**Density, formation energy and effective electron mass of crystals that contain tantalum**

We report density, formation energy and effective electron mass of 11 crystals that contain tantalum, all computed with PBEsol using VASP.

```json
[
  {"crystal": "Ta3NbO10", "structure": "P4mm", "density (g/cm³)": 5.0, "formation energy (eV/atom)": -2.7206, "electron mass (mₑ)": 0.386},
  {"crystal": "KTa2AgO6", "structure": "P4/mmm", "density (g/cm³)": 8.0, "formation energy (eV/atom)": -2.3905, "electron mass (mₑ)": 0.392},
  {"crystal": "SrLi2TaNbO7", "structure": "P4/mmm", "density (g/cm³)": 5.7, "formation energy (eV/atom)": -2.8419, "electron mass (mₑ)": 0.408},
  {"crystal": "Ta2O5", "structure": "Pmmn", "density (g/cm³)": 7.6, "formation energy (eV/atom)": -2.9033, "electron mass (mₑ)": 0.410},
  {"crystal": "TaAlO4", "structure": "Cmmm", "density (g/cm³)": 7.3, "formation energy (eV/atom)": -2.9826, "electron mass (mₑ)": 0.821},
  {"crystal": "Sr2TaAlO6", "structure": "P4/mcc", "density (g/cm³)": 6.7, "formation energy (eV/atom)": -3.1557, "electron mass (mₑ)": 0.827},
  {"crystal": "LaYTa2O8", "structure": "Cm", "density (g/cm³)": 6.3, "formation energy (eV/atom)": -3.2415, "electron mass (mₑ)": 1.299},
  {"crystal": "LaScTaNbO8", "structure": "Cm", "density (g/cm³)": 6.1, "formation energy (eV/atom)": -3.1848, "electron mass (mₑ)": 1.691},
  {"crystal": "LuTa2InO8", "structure": "P2", "density (g/cm³)": 8.8, "formation energy (eV/atom)": -2.8713, "electron mass (mₑ)": 1.982},
  {"crystal": "LaScTaNbO8", "structure": "P2", "density (g/cm³)": 6.4, "formation energy (eV/atom)": -3.2235, "electron mass (mₑ)": 2.037},
  {"crystal": "Lu2TaNbO8", "structure": "P2", "density (g/cm³)": 8.9, "formation energy (eV/atom)": -3.2808, "electron mass (mₑ)": 4.724}
]
```

A larger effective electron mass tends to go with a lower formation energy. The trend does not hold for LuTa2InO8 and Sr2TaAlO6: with a larger effective electron mass (1.982 mₑ against 0.827 mₑ), LuTa2InO8 has a higher formation energy (-2.8713 eV/atom against -3.1557 eV/atom).